This table collects maximum shift of a host atom and outward shift of the neighbours for 19 point defects in crystals that contain manganese, each calculated with PET-OMat-S in UPET.

\begin{tabular}{lrrrr}
\hline
crystal & crystal structure & defect & max. shift of a host atom (Å) & mean outward shift of neighbours (Å) \\
\hline
Mn3Si & Fm-3m & Mn-on-Si antisite, cell of 32 atoms & 0.01 & -0.007 \\
MnIrSb & half-Heusler & Ir-on-Mn antisite, cell of 24 atoms & 0.04 & -0.039 \\
MnB2 & P6/mmm & Mn vacancy, cell of 23 atoms & 0.05 & -0.039 \\
MnGa2Se4 & I-42m & Ga-on-Mn antisite, cell of 28 atoms & 0.07 & -0.049 \\
MnSe2 & Pa-3 & Mn vacancy, cell of 23 atoms & 0.08 & 0.076 \\
MnPS3 & – & P-on-Mn antisite, sheet, cell of 30 atoms & 0.08 & -0.076 \\
BaMn2As2 & I4/mmm & As vacancy, cell of 24 atoms & 0.08 & -0.067 \\
LaMnSi & P4/nmm & Si vacancy, cell of 23 atoms & 0.08 & -0.073 \\
MnGaCo2 & Heusler & Ga-on-Co antisite, cell of 32 atoms & 0.09 & 0.068 \\
MnNiP & P-62m & Ni vacancy, cell of 26 atoms & 0.10 & -0.083 \\
Ta4MnS8 & P6\_3/mmc & Mn-on-Ta antisite (site 2 of 2), cell of 26 atoms & 0.11 & -0.107 \\
MgMnF4 & Cmmm & Mg-on-Mn antisite, cell of 24 atoms & 0.11 & -0.087 \\
MnHg & CsCl type & Mn vacancy, cell of 31 atoms & 0.13 & -0.132 \\
Y2Mn2O7 & Fd-3m & Mn vacancy, cell of 43 atoms & 0.22 & 0.177 \\
CeMn2Ge2 & I4/mmm & Ce-on-Mn antisite, cell of 25 atoms & 0.29 & 0.292 \\
MnCO3 & R-3c & Mn vacancy, cell of 39 atoms & 0.31 & 0.225 \\
Na2MnCl4 & Pbam & Mn vacancy, cell of 27 atoms & 0.33 & 0.195 \\
MnAl2O4 & spinel & O vacancy, cell of 27 atoms & 0.35 & -0.082 \\
Na4MnSN2 & P4/mmm & Na vacancy (10-fold site), cell of 31 atoms & 1.21 & -1.214 \\
\hline
\end{tabular}

Outward shift of the neighbours does not follow maximum shift of a host atom in any clear way here. Split by whether they contain sulfur, the crystals differ in mean maximum shift of a host atom: 0.47 Å for those 3, 0.15 Å for the others. The largest maximum shift of a host atom in the table belongs to the Na vacancy in Na4MnSN2, at 1.21 Å, and the smallest to the Mn-on-Si antisite in Mn3Si, at 0.01 Å.